This table contains 9 films that contain sulfur. Their band gap, ionisation energy and electron affinity were computed with PBE+D4 in CP2K. The crystal structures had previously been relaxed with PBE.

| crystal | crystal structure | film | band gap (eV) | ionisation energy (eV) | electron affinity (eV) |
|---|---|---|---|---|---|
| Al2CS(11-20) | R-3m | 9.6 Å | 0.170 | 4.79 | 4.62 |
| CuInS2(110) | I-42d | 7.9 Å | 0.681 | 5.06 | 4.38 |
| ZnCdHg2S4(010) | Cm | 10.3 Å | 1.099 | 5.81 | 4.71 |
| Hg2SeS(11-20) | P3m1 | 6.5 Å | 1.191 | 5.73 | 4.54 |
| Cd5Te2S3(100) | I-4m2 | 4.4 Å | 1.476 | 5.24 | 3.76 |
| BaS2(010) | C2/c | 4.8 Å | 1.850 | 5.28 | 3.43 |
| Zn5Se3S2(100) | I-4m2 | 6.0 Å | 2.044 | 5.64 | 3.60 |
| MgHg2SeS2(11-20) | P3m1 | 4.3 Å | 2.139 | 6.01 | 3.87 |
| CsRbGa2S4(100) | C2 | 17.7 Å | 2.470 | 4.84 | 2.37 |

A larger electron affinity is in general accompanied by a smaller band gap. The tendency is not followed by MgHg2SeS2(11-20) and BaS2(010). Although the electron affinity of MgHg2SeS2(11-20) is larger (3.87 eV against 3.43 eV), its band gap is larger than that of BaS2(010) (2.139 eV against 1.850 eV). Al2CS(11-20) and Hg2SeS(11-20) are nearly alike in electron affinity (4.62 eV and 4.54 eV) yet differ clearly in band gap (0.170 eV and 1.191 eV).